Calculated band gap and formation energy are given for 6 crystals of space group I-43d, using SCAN as implemented in VASP. The formula alone determines the mean atomic mass listed in the table.

| crystal | band gap (eV) | formation energy (eV/atom) | mean atomic mass (u) |
|---|---|---|---|
| Si3N4 | 4.74 | -1.246 | 20.0 |
| Ge3N4 | 2.24 | -0.121 | 39.1 |
| Hf3N4 | 2.20 | -1.760 | 84.5 |
| Sn3N4 | 0.46 | 0.251 | 58.9 |
| Zr3As4 | 0.00 | -1.049 | 81.9 |
| Zr3P4 | 0.00 | -1.220 | 56.8 |

We see no systematic dependence of band gap on formation energy here.